Calculated band gaps for 12 crystals that contain nitrogen follow. Method: GLLB-SC, program: GPAW. Structures were relaxed beforehand with LDA. The mean atomic mass column comes from the chemical formula, not from the calculations.

```
crystal	structure	band gap (eV)	mean atomic mass (u)
MgGeN2	Pna2_1	4.9	31
Si3N4	P31c	7.7	20
Si2GeN4	R3m	4.6	26
SrZrN2	R-3m	1.7	52
GaAlN2	Pmc2_1	5.0	31
GaInN2	Pmc2_1	1.5	53
Ta3Al3N8	P-6	2.1	53
Mg2SiGeN4	Pc	6.0	26
Y2BrNF2	P-6m2	5.0	52
YSc3In2N6	C2/m	2.1	45
Sc8AlInN10	P2/m	1.7	32
Zn4Si3GeN8	P1	5.0	33
```

As a rule, the band gap is smaller in crystals whose mean atomic mass is higher. Y2BrNF2 and Sc8AlInN10 go against this tendency. Y2BrNF2 has the higher mean atomic mass (52 u against 32 u), yet its band gap is larger: 5.0 eV against 1.7 eV. Si3N4 has the largest band gap, 7.7 eV. GaInN2 has the smallest, 1.5 eV.